This table holds distance to the site's neighbours and density of states near the Fermi level for 8 point defects in crystals that contain hafnium. The calculations used PBE as implemented in VASP 6.6.1.

```json
[
  {"crystal": "Hf4C3N", "crystal structure": "Pm-3m", "defect": "P-doped, cell of 32 atoms", "mean distance to neighbours (Å)": 2.45, "DOS within 0.4 eV of the Fermi level (states/eV per atom)": 0.198},
  {"crystal": "Hf5C2N3", "crystal structure": "R-3m", "defect": "B-doped, cell of 30 atoms", "mean distance to neighbours (Å)": 2.33, "DOS within 0.4 eV of the Fermi level (states/eV per atom)": 0.242},
  {"crystal": "HfC", "crystal structure": "I4/mmm", "defect": "B-doped, −0.8% biaxial strain in the (001) plane, cell of 32 atoms", "mean distance to neighbours (Å)": 2.35, "DOS within 0.4 eV of the Fermi level (states/eV per atom)": 0.165},
  {"crystal": "Zr2HfTiSi4", "crystal structure": "Pm", "defect": "25% Nb", "mean distance to neighbours (Å)": 2.69, "DOS within 0.4 eV of the Fermi level (states/eV per atom)": 0.377},
  {"crystal": "Hf5Ga3", "crystal structure": "P6_3/mcm", "defect": "10% Nb", "mean distance to neighbours (Å)": 3.22, "DOS within 0.4 eV of the Fermi level (states/eV per atom)": 0.674},
  {"crystal": "ZrHf3N4", "crystal structure": "Pm-3m", "defect": "Ti-doped, cell of 32 atoms", "mean distance to neighbours (Å)": 2.22, "DOS within 0.4 eV of the Fermi level (states/eV per atom)": 0.317},
  {"crystal": "ZrHfN2", "crystal structure": "Pmma", "defect": "25% Pb", "mean distance to neighbours (Å)": 2.52, "DOS within 0.4 eV of the Fermi level (states/eV per atom)": 0.305},
  {"crystal": "HfRh3", "crystal structure": "Cu3Au type", "defect": "Ti-doped, cell of 32 atoms", "mean distance to neighbours (Å)": 2.74, "DOS within 0.4 eV of the Fermi level (states/eV per atom)": 0.908}
]
```

Of all crystals here, Hf5Ga3 with 10% Nb has the largest distance to the site's neighbours (3.22 Å) and Ti-doped ZrHf3N4 the smallest distance to the site's neighbours (2.22 Å). Where the distance to the site's neighbours is larger, the density of states near the Fermi level is usually higher too. P-doped Hf4C3N is an exception. Its distance to the site's neighbours is larger than that of Ti-doped ZrHf3N4 (2.45 Å against 2.22 Å), but its density of states near the Fermi level is lower (0.198 states/eV per atom against 0.317 states/eV per atom). For the 4 crystals that contain nitrogen, the distance to the site's neighbours averages 2.38 Å. The remaining crystals average 2.75 Å.